Crystals that contain indium: effective electron mass and band gap

We calculated the effective electron mass and band gap for 15 crystals that contain indium using AM05 in SIESTA 5.4.2, and the results are gathered in the table. Be aware that the structures were not relaxed with the same method. The relaxation was done earlier with r2SCAN. No calculation is behind the mean atomic mass. It is fixed by the composition given in the formula.

```
crystal      structure  electron mass (mₑ)  mean atomic mass (u)  band gap (eV)
Sc2GaInO6           R3                0.43                    37           3.23
AlGa2InO6           R3                0.25                    38           2.63
AlInO3            Imma                0.28                    38           1.83
ZnGaIn3CdO8        R3m                0.18                    51           1.27
AlGaIn3P5         Imm2                0.12                    60           1.24
YScInN3           Imm2                0.38                    48           1.08
Ga2InAsP2           Cc                0.07                    65           0.98
Ba3In2O6        I4/mmm                0.30                    67           0.98
Sr2TaInO6       P4/mmm                0.43                    57           0.83
AlInAg2Te4         I-4                0.08                   108           0.68
GaIn2AsP2           Cc                0.05                    73           0.63
GaIn5As2P4          P1                0.04                    76           0.46
In3AsP2             Cc                0.03                    80           0.39
Sr2InPO6        P4/mmm                0.26                    42           0.37
In2Sn3O6        I4/mmm                0.33                    62           0.31
```

By and large, the effective electron mass and the mean atomic mass move in opposite directions here: where the effective electron mass is larger, the mean atomic mass is usually lower. The trend does not hold for Sr2TaInO6 compared with AlGa2InO6. Although Sr2TaInO6 has the larger effective electron mass, 0.43 mₑ against 0.25 mₑ, its mean atomic mass of 57 u is higher than the 38 u of AlGa2InO6. Averaged over the 4 crystals that contain arsenic, the effective electron mass is 0.05 mₑ, compared with 0.28 mₑ for the rest.